### Computed volume per atom, band gap and formation energy of crystals of 5 elements

We calculated volume per atom, band gap and formation energy for 11 crystals of 5 elements. The method was PBE, and the program was VASP 6.6.1. The mean atomic mass column is derived from the formula alone.

```
crystal               volume per atom (Å³)  band gap (eV)  mean atomic mass (u)  formation energy (eV/atom)
ZnCdHg4Te4S2 (P3m1)                 32.148          0.000                129.56                      −0.229
AlGaInSbAs2 (Pmn2_1)                27.738          0.000                 80.52                      −0.239
CoPtRuMoSi8 (P2/m)                  15.067          0.000                 56.31                      −0.249
Ga6In2SbAsP6 (Cm)                   23.627          0.000                 64.41                      −0.288
Al3InSbAs2P (Amm2)                  25.752          0.000                 62.29                      −0.302
Al2Ga2InSbAs4 (Cm)                  25.989          0.266                 72.97                      −0.314
Mn2Co4NiPdO8 (C2/m)                 10.293          0.000                 39.92                      −0.943
HfSiGeSnO8 (P2)                     10.519          2.343                 43.83                      −2.229
SrNbTlWO6 (F-43m)                   13.233          0.000                 66.47                      −2.269
KLaMgMoO6 (F-43m)                   12.541          1.952                 39.43                      −2.518
BaSrHfNbO6 (Pmmm)                   14.073          0.000                 59.23                      −3.102
```

Where the volume per atom is larger, the mean atomic mass is usually higher too. One exception involves CoPtRuMoSi8 and SrNbTlWO6. Of the two, CoPtRuMoSi8 has the larger volume per atom, 15.067 Å³ to 13.233 Å³. Its mean atomic mass, at 56.31 u, is lower than the 66.47 u of SrNbTlWO6. The mean volume per atom is 12.132 Å³ among the 5 crystals that contain oxygen. It is 25.053 Å³ among the others.

Band gaps calculated with PBE are usually smaller than measured ones. With PBE, calculated volumes are usually a little too large. The densities are correspondingly a little too low.